Results for crystals that contain sulfur: mean nearest-neighbour distance and formation energy

In this experiment the mean nearest-neighbour distance and formation energy of 11 crystals that contain sulfur were computed with SevenNet-l3i5, and SevenNet 0.13.0 was used for all runs. The table collects the results.

```
crystal	mean nearest-neighbour distance (Å)	formation energy (eV/atom)
CsLuSeS (P2/m)	2.957	-1.7492
KS (P-62m)	2.669	-0.9647
Sb3S4 (P6_3/m)	2.657	-0.1120
Cd2Hg2SeS3 (Cm)	2.603	-0.3962
Na3SbS4 (I-43m)	2.590	-0.7734
Zr3Hf2S10 (C2/m)	2.573	-1.3302
KNa2S3 (Amm2)	2.553	-0.8746
Zr2HfTiS8 (C222)	2.478	-1.3513
Cr4AlCuS8 (F-43m)	2.321	-0.7859
Hf5S2N5 (C2/m)	2.239	-1.6106
CuSO4 (F-43m)	1.557	-0.9507
```

The mean nearest-neighbour distance and the formation energy show no clear relation in this table. Close agreement in mean nearest-neighbour distance between Cd2Hg2SeS3 and Zr3Hf2S10, at 2.603 Å and 2.573 Å, is not matched in formation energy, which comes to -0.3962 eV/atom and -1.3302 eV/atom respectively. The formation energy spans from -1.7492 eV/atom for CsLuSeS to -0.1120 eV/atom for Sb3S4. Whether each of these crystals can actually be made is not something these calculations answer. Some of them exist only on paper.